We report the bulk modulus, shear modulus, formation energy and density of 6 crystals of space group Cmmm that contain ruthenium. The values were obtained from PET-MAD-S 1.6 calculations in UPET 0.3.1.

| crystal | bulk modulus (GPa) | shear modulus (GPa) | formation energy (eV/atom) | density (g/cm³) |
|---|---|---|---|---|
| Al7Ru | 101.06 | 55.48 | -0.21 | 4.05 |
| Al6Cu2Ru | 103.72 | 37.14 | -0.25 | 4.43 |
| Al2CuRu | 158.28 | 99.81 | -0.60 | 6.96 |
| Zr2NbRuN4 | 253.62 | 70.29 | -1.10 | 8.02 |
| TiAl5Ru6 | 198.50 | 103.89 | -0.75 | 8.12 |
| TaNb3Ru4 | 205.03 | 65.20 | -0.35 | 11.31 |

A higher density generally goes with a higher bulk modulus, although not in every case. TiAl5Ru6 and Zr2NbRuN4 run against this tendency. TiAl5Ru6 has the higher density of the two (8.12 g/cm³ against 8.02 g/cm³), yet its bulk modulus is lower (198.50 GPa against 253.62 GPa). The density is highest for TaNb3Ru4 and lowest for Al7Ru.